## The mean nearest-neighbour distance, formation energy and density of crystals of three elements, as calculated

Here are 8 crystals of three elements with their mean nearest-neighbour distance, formation energy and density, calculated with PBEsol using VASP. Only the mean atomic mass is not a result of the calculations, since it follows from the formula.

| crystal | structure | mean atomic mass (u) | mean nearest-neighbour distance (Å) | formation energy (eV/atom) | density (g/cm³) |
|---|---|---|---|---|---|
| Sc3Al5N8 | Cm | 24 | 1.923 | −1.5441 | 3.385 |
| Cd2SiO4 | spinel | 45 | 1.852 | −1.7869 | 6.372 |
| SiSn3C4 | P3m1 | 54 | 1.989 | 0.7632 | 6.235 |
| RePbO3 | P6_3mc | 88 | 2.063 | −1.1411 | 9.284 |
| TiPt3Si4 | Pm | 93 | 2.445 | −0.6762 | 10.292 |
| Li2HgPb | P6_3/mmc | 105 | 2.873 | −0.2322 | 7.660 |
| NaBiTe2 | I4_1/amd | 122 | 3.111 | −0.4777 | 6.410 |
| MgCdPt4 | P-6 | 153 | 2.785 | −0.3960 | 16.233 |

Looking at density, MgCdPt4 comes out highest at 16.233 g/cm³ and Sc3Al5N8 lowest at 3.385 g/cm³. Broadly speaking, a crystal with a higher density also has a higher mean atomic mass, but the pattern is not strict. RePbO3 doesn't follow this. Its density is higher than that of NaBiTe2 (9.284 g/cm³ against 6.410 g/cm³), yet its mean atomic mass, 88 u, is lower than the 122 u of NaBiTe2. NaBiTe2 has the heavier atoms, yet it is less dense than RePbO3. The reason is that its atoms take up more room, 31.55 Å³ per atom against 15.79 Å³, and density is mean atomic mass divided by volume per atom.